**Table of Poisson's ratio, shear modulus and elastic constant C12 for crystals with the fcc structure**

Using CHGNet 0.3.0 in the chgnet package, we calculate the Poisson's ratio, shear modulus and elastic constant C12 for each of 12 crystals with the fcc structure. The table shows the values.

```
crystal,Poisson's ratio,shear modulus (GPa),C12 (GPa)
Rh,0.39,55.98,204
Y,0.40,8.48,38
Pt,0.44,27.35,227
Ti,0.46,6.05,81
Ir,0.40,76.31,310
Sc,0.39,11.24,41
Ag,0.39,16.84,67
Cu,0.41,31.10,162
Au,0.46,7.72,103
Al,0.41,9.39,47
Hf,0.46,10.31,110
Ru,0.43,43.85,274
```

In most cases, a higher shear modulus goes with a higher elastic constant C12. Sc and Au go against this tendency. The shear modulus of Sc is higher (11.24 GPa against 7.72 GPa), yet its elastic constant C12 is lower (41 GPa against 103 GPa). Likewise, Y shows the higher shear modulus (8.48 GPa, compared with 6.05 GPa for Ti), while its elastic constant C12 is lower: 38 GPa against 81 GPa for Ti. The elastic constant C12 ranges from 38 GPa for Y to 310 GPa for Ir.